# Sheets that contain zirconium: band gap and ionisation energy

Each row is one of 10 sheets that contain zirconium. The columns hold band gap and ionisation energy. The values come from r2SCAN+rVV10 calculations run in VASP. The crystal structures were relaxed with r2SCAN+D3(BJ) before these calculations.

| crystal | form | band gap (eV) | ionisation energy (eV) |
|---|---|---|---|
| ZrHf3Se3S5 | single layer | 1.059 | 6.24 |
| ZrSe3 | single layer | 0.856 | 5.64 |
| ZrIN | 2 layers | 1.710 | 6.15 |
| ZrHf3Se8 | single layer | 0.902 | 5.93 |
| ZrHf2TiS8 | 3 layers | 0.903 | 6.57 |
| Zr2TiSe6 | 2 layers | 0.309 | 5.74 |
| ZrHf2Se6 | single layer | 0.897 | 5.93 |
| ZrMo2O8 | single layer | 3.707 | 9.19 |
| ZrHfS4 | 3 layers | 1.450 | 6.74 |
| Zr3Se2S4 | 2 layers | 1.169 | 6.46 |

The band gap ranges from 0.309 eV for Zr2TiSe6 to 3.707 eV for ZrMo2O8. Where the ionisation energy is higher, the band gap is usually larger too.

Compare ZrHf2TiS8 with ZrIN. The ionisation energy of ZrHf2TiS8, 6.57 eV, is higher than the 6.15 eV of ZrIN. The band gap of ZrHf2TiS8, 0.903 eV, is smaller than the 1.710 eV of ZrIN. This goes against the tendency. The mean band gap is 0.865 eV for the 6 crystals that contain selenium. For the remaining crystals it is 1.942 eV.